## Calculated mean nearest-neighbour distance and maximum atomic spin moment for crystals of space group Cmmm

The table holds calculated mean nearest-neighbour distance and maximum atomic spin moment. It covers 13 crystals of space group Cmmm. The calculations used PBEsol in VASP 6.6.1. Unlike the other columns, the mean atomic mass follows from the formula.

\begin{tabular}{lrrr}
\hline
crystal & mean atomic mass (u) & mean nearest-neighbour distance (Å) & max. spin moment of an atom (μB) \\
\hline
MnCu3 & 61.39 & 2.550 & 3.25 \\
Fe2Ni2PdPt3 & 115.09 & 2.622 & 3.11 \\
MnZn3 & 62.77 & 2.653 & 2.75 \\
Fe3Co2Pt & 80.08 & 2.491 & 2.56 \\
VCr2O6 & 27.88 & 1.883 & 2.25 \\
VAsF & 48.29 & 2.156 & 2.13 \\
MnCo & 56.94 & 2.401 & 1.77 \\
Co2NiPd & 70.74 & 2.507 & 1.76 \\
CoMo7 & 91.32 & 2.656 & 1.27 \\
La3Al2FeO9 & 44.70 & 2.034 & 1.21 \\
CeLuMgGe2 & 96.93 & 2.750 & 0.46 \\
LiCoO4 & 21.64 & 1.802 & 0.29 \\
Al4CoPtRu2 & 70.51 & 2.538 & 0.17 \\
\hline
\end{tabular}

The mean nearest-neighbour distance is largest for CeLuMgGe2, 2.750 Å, and smallest for LiCoO4, 1.802 Å. As a rule, the mean atomic mass is higher where the mean nearest-neighbour distance is larger. The rule is not strict. Not every pair fits. For MnCu3 the mean nearest-neighbour distance is 2.550 Å and the mean atomic mass is 61.39 u. For Fe3Co2Pt they are 2.491 Å and 80.08 u. The mean atomic mass of MnCu3 is lower, although its mean nearest-neighbour distance is larger. Likewise, the mean nearest-neighbour distance of MnZn3, 2.653 Å, is larger than that of Co2NiPd, 2.507 Å. The mean atomic mass of MnZn3 is lower, however: 62.77 u compared with 70.74 u. Compare Fe2Ni2PdPt3 and MnZn3. Mean nearest-neighbour distance: 2.622 Å and 2.653 Å. Mean atomic mass: 115.09 u and 62.77 u. Similar mean nearest-neighbour distance, different mean atomic mass.